In the following table, 6 crystals of three elements are compared by their mean nearest-neighbour distance and band gap, each value calculated with r2SCAN+D3(BJ)-ATM in the unnamed plane-wave code.

| crystal | structure | mean nearest-neighbour distance (Å) | band gap (eV) |
|---|---|---|---|
| ZrHfO4 | Pmmn | 2.066 | 4.785 |
| CuScO2 | R-3m | 1.892 | 2.461 |
| Zr4TiO10 | Immm | 2.147 | 2.259 |
| LiNbS3 | R3c | 2.345 | 1.034 |
| ZrTi3Ge2 | I4mm | 2.686 | 0.000 |
| Ti3TaGe2 | I4mm | 2.619 | 0.000 |

With 2.686 Å, ZrTi3Ge2 shows the largest mean nearest-neighbour distance of the set, whereas CuScO2, at 1.892 Å, shows the smallest mean nearest-neighbour distance. On the whole, a larger mean nearest-neighbour distance goes with a smaller band gap in this table. For ZrHfO4 and CuScO2 the tendency does not hold. With 2.066 Å, the mean nearest-neighbour distance of ZrHfO4 is larger than the 1.892 Å of CuScO2, yet its band gap, 4.785 eV, is larger than 2.461 eV.